Calculated mean nearest-neighbour distance and net spin moment per atom of films that contain nitrogen

Using VASP 6.6.1 at the PBEsol level, we have calculated the mean nearest-neighbour distance and net spin moment per atom of 20 films that contain nitrogen. The results are collected in the table below.

```
crystal          crystal structure                     film  mean nearest-neighbour distance (Å)  net moment per atom (μB)
Ce2TeN(001)                      –   12 Å, N at the surface                                2.518                      0.53
GdYN2(110)                  P4/mmm                    4.9 Å                                2.247                      1.75
HoN(001)                 rock salt                    4.8 Å                                2.245                      2.00
PrN(001)                 rock salt                    5.0 Å                                2.228                      0.96
GdY2N3(11-20)                P-3m1                    6.9 Å                                2.221                      1.17
Nb3MoN4(10-10)                   –  10 Å, Mo at the surface                                2.145                      0.17
Zr2VN3(010)                   Immm                    4.5 Å                                2.139                      0.20
Ti2In3N5(110)                    –   8 Å, Ti at the surface                                2.112                      0.09
Ta2VN3(11-20)                    –    9 Å, V at the surface                                2.098                      0.25
HfTiN2(11-20)                P-6m2                    8.9 Å                                2.075                      0.10
LaFe2PN(101)                     –    7 Å, N at the surface                                2.070                      0.12
NbVN2(100)                    Imm2                    7.1 Å                                2.042                      0.19
TiCrN2(110)                 P4/mmm                    6.2 Å                                2.041                      0.68
TaVN(100)                   P4/nmm                    6.1 Å                                2.035                      0.11
Ti2CrN3(001)                  Immm                   13.2 Å                                2.029                      0.35
Ta3V2N5(10-10)                   –    8 Å, V at the surface                                2.029                      0.21
TiN(11-20)                 WC type                    5.7 Å                                1.985                      0.17
Ti3Cr2N5(11-20)                  –   7 Å, Cr at the surface                                1.983                      0.37
CrN(110)                 rock salt                    4.3 Å                                1.981                      1.01
EuGeN2(11-20)                 P3m1                    3.5 Å                                1.911                      1.70
```

Comparison of the mean nearest-neighbour distance with the net spin moment per atom reveals no consistent trend across these crystals.